### Mean nearest-neighbour distance, work function and surface energy of films with (0001) faces from calculation

The table lists the mean nearest-neighbour distance, work function and surface energy of 6 films with (0001) faces, calculated with r2SCAN in GPAW.

```
crystal,crystal structure,film,mean nearest-neighbour distance (Å),work function (eV),surface energy (J/m²)
Te(0001),P3_121,10.0 Å,2.7610,4.65,0.4
GaAs(0001),R-3m,20.0 Å,2.4701,4.41,1.4
Al(0001),P6_3/mmc,4.7 Å,2.8125,4.19,0.8
CrSi2(0001),P6_422,8.4 Å,2.3894,4.16,2.0
LuAl3(0001),P6_3/mmc,4.6 Å,2.7225,3.57,1.3
La(0001),hcp,6.0 Å,3.5696,3.29,0.7
```

Crystals with a larger mean nearest-neighbour distance tend to have a lower surface energy. Compared with Te(0001), Al(0001) has a larger mean nearest-neighbour distance (2.8125 Å against 2.7610 Å) but a higher surface energy (0.8 J/m² against 0.4 J/m²), contrary to the trend.